### Computed distance to the site's neighbours, maximum atomic spin moment and maximum gap near the Fermi level of point defects in crystals that contain oxygen

The table below lists 15 point defects in crystals that contain oxygen with their distance to the site's neighbours, maximum atomic spin moment and maximum gap near the Fermi level, all calculated with PBEsol in Quantum ESPRESSO 7.5.

| crystal | crystal structure | defect | mean distance to neighbours (Å) | max. spin moment of an atom (μB) | max. gap near the Fermi level (eV) |
|---|---|---|---|---|---|
| HfSiO4 | F-43m | Al-doped, cell of 24 atoms | 1.75 | 0.12 | 4.69 |
| Hf3TiO8 | P-43m | Cu-doped, cell of 48 atoms | 1.89 | 0.99 | 2.86 |
| ZnO | wurtzite | 5.56% N | 1.93 | 0.26 | 0.56 |
| SrTiO3 | P4/mmm | 8.33% N, +1% biaxial strain in the (001) plane | 1.94 | 0.41 | 1.26 |
| MnMoO4 | P2/c | W-doped, cell of 24 atoms | 1.95 | 3.68 | 0.50 |
| BaSrTi2O6 | I4mm | 8.33% N | 2.01 | 0.54 | 0.89 |
| GeO2 | P3_221 | 11.1% Bi | 2.11 | 0.19 | 1.94 |
| HfTi3O8 | P2 | 12.5% F | 2.15 | 0.31 | 2.83 |
| HfO2 | P2_12_12 | 12.5% N | 2.17 | 0.60 | 2.09 |
| Al3InO6 | R3 | Cd-doped, cell of 40 atoms | 2.20 | 0.09 | 3.16 |
| Zr3HfO8 | P-4m2 | 16.7% Y | 2.25 | 0.10 | 4.16 |
| LaYO3 | P-3m1 | 16.7% N | 2.26 | 0.57 | 3.36 |
| NiCO3 | R-3c | Au-doped, cell of 40 atoms | 2.27 | 1.52 | 0.55 |
| TiO2 | C2 | Cl-doped, cell of 24 atoms | 2.36 | 0.23 | 3.28 |
| MgTiO3 | R-3 | 16.7% P | 2.55 | 0.40 | 0.88 |

The distance to the site's neighbours and the maximum atomic spin moment appear unrelated in this table, at least in any clear way. ZnO with 5.56% N and W-doped MnMoO4 have nearly the same distance to the site's neighbours (1.93 Å and 1.95 Å), but clearly different maximum atomic spin moments: 0.26 μB for ZnO with 5.56% N and 3.68 μB for W-doped MnMoO4. Of all the crystals listed, MgTiO3 with 16.7% P has the largest distance to the site's neighbours at 2.55 Å, while Al-doped HfSiO4 has the smallest at 1.75 Å.